**Calculated surface energy, electron affinity and band gap of films with (110) faces that contain phosphorus**

Here we look at 14 films with (110) faces that contain phosphorus. For each one, PBEsol calculations in VASP 6.6.1 gave the surface energy, electron affinity and band gap shown in the table.

```json
[
  {"crystal": "BP(110)", "crystal structure": "zinc blende", "film": "8.0 Å", "surface energy (J/m²)": 2.20, "electron affinity (eV)": 5.218, "band gap (eV)": 0.453},
  {"crystal": "AlP(110)", "crystal structure": "zinc blende", "film": "11.6 Å", "surface energy (J/m²)": 0.99, "electron affinity (eV)": 4.596, "band gap (eV)": 1.133},
  {"crystal": "ZnSiP2(110)", "crystal structure": "I-42d", "film": "7.6 Å", "surface energy (J/m²)": 0.95, "electron affinity (eV)": 4.672, "band gap (eV)": 0.841},
  {"crystal": "AlGaInP3(110)", "crystal structure": "C222_1", "film": "5.3 Å", "surface energy (J/m²)": 0.90, "electron affinity (eV)": 3.506, "band gap (eV)": 1.037},
  {"crystal": "GaP(110)", "crystal structure": "zinc blende", "film": "17.3 Å", "surface energy (J/m²)": 0.88, "electron affinity (eV)": 4.335, "band gap (eV)": 0.951},
  {"crystal": "Ga2AsP(110)", "crystal structure": "I-42d", "film": "5.9 Å", "surface energy (J/m²)": 0.83, "electron affinity (eV)": 4.976, "band gap (eV)": 0.204},
  {"crystal": "BeSnP2(110)", "crystal structure": "I-42d", "film": "3.8 Å", "surface energy (J/m²)": 0.83, "electron affinity (eV)": 4.476, "band gap (eV)": 0.959},
  {"crystal": "CdSnP2(110)", "crystal structure": "I-42d", "film": "6.3 Å", "surface energy (J/m²)": 0.70, "electron affinity (eV)": 4.854, "band gap (eV)": 0.419},
  {"crystal": "AlInP2(110)", "crystal structure": "I-42d", "film": "4.0 Å", "surface energy (J/m²)": 0.69, "electron affinity (eV)": 3.786, "band gap (eV)": 1.950},
  {"crystal": "InP(110)", "crystal structure": "zinc blende", "film": "14.5 Å", "surface energy (J/m²)": 0.68, "electron affinity (eV)": 4.173, "band gap (eV)": 1.003},
  {"crystal": "In2PN(110)", "crystal structure": "Pmc2_1", "film": "16.6 Å", "surface energy (J/m²)": 0.67, "electron affinity (eV)": 4.820, "band gap (eV)": 0.369},
  {"crystal": "Mg2P2O7(110)", "crystal structure": "C2/m", "film": "5.0 Å", "surface energy (J/m²)": 0.65, "electron affinity (eV)": 2.736, "band gap (eV)": 4.589},
  {"crystal": "In2AsP(110)", "crystal structure": "I-42d", "film": "6.3 Å", "surface energy (J/m²)": 0.65, "electron affinity (eV)": 4.616, "band gap (eV)": 0.438},
  {"crystal": "Li4PC2N3(110)", "crystal structure": "Amm2", "film": "6.0 Å", "surface energy (J/m²)": 0.16, "electron affinity (eV)": 1.711, "band gap (eV)": 3.036}
]
```

As a rule, the larger the band gap, the smaller the electron affinity, though not without exceptions. In2PN(110) and BP(110) break the rule: BP(110) has a larger band gap (0.453 eV against 0.369 eV) and still a larger electron affinity (5.218 eV against 4.820 eV). The band gap ranges from 0.204 eV for Ga2AsP(110) up to 4.589 eV for Mg2P2O7(110).